For 8 point defects in crystals that contain oxygen, the table lists maximum gap near the Fermi level, maximum shift of a host atom and outward shift of the neighbours as calculated at the PBEsol level in Quantum ESPRESSO.

```
crystal    crystal structure                                                                         defect  max. gap near the Fermi level (eV)  max. shift of a host atom (Å)  mean outward shift of neighbours (Å)
FeOF                  Pmn2_1                                                    O vacancy, cell of 23 atoms                               0.309                           0.24                                 0.133
La2AlFeO6                R-3                                                   Fe vacancy, cell of 39 atoms                               0.690                           0.25                                 0.117
ZrHfO4                    Pc                                            Zr-on-Hf antisite, cell of 24 atoms                               3.723                           0.01                                 0.009
MgZn2O3                 P3m1                                      O vacancy (site 3 of 6), cell of 35 atoms                               1.062                           0.19                                −0.137
SiGeO4                  Pnc2                                            Si-on-Ge antisite, cell of 24 atoms                               3.385                           0.08                                −0.069
ZrHf3O8                I-42m                              Zr-on-Hf antisite (8-fold site), cell of 24 atoms                               4.343                           0.02                                 0.009
Sc2AlGaO6                 R3                                            Ga-on-Al antisite, cell of 40 atoms                               4.418                           0.06                                 0.055
MgZnO2                P4/mmm  Mg-on-Zn antisite, −0.75% biaxial strain in the (001) plane, cell of 32 atoms                               1.880                           0.03                                −0.022
```

Where the maximum gap near the Fermi level is larger, the maximum shift of a host atom tends to be smaller. The Ga-on-Al antisite in Sc2AlGaO6 and the Zr-on-Hf antisite in ZrHfO4 go against this: the Ga-on-Al antisite in Sc2AlGaO6 has the larger maximum gap near the Fermi level of the two (4.418 eV against 3.723 eV), yet its maximum shift of a host atom is larger (0.06 Å against 0.01 Å). At the top end of maximum shift of a host atom is the Fe vacancy in La2AlFeO6 with 0.25 Å. At the bottom end is the Zr-on-Hf antisite in ZrHfO4 with 0.01 Å.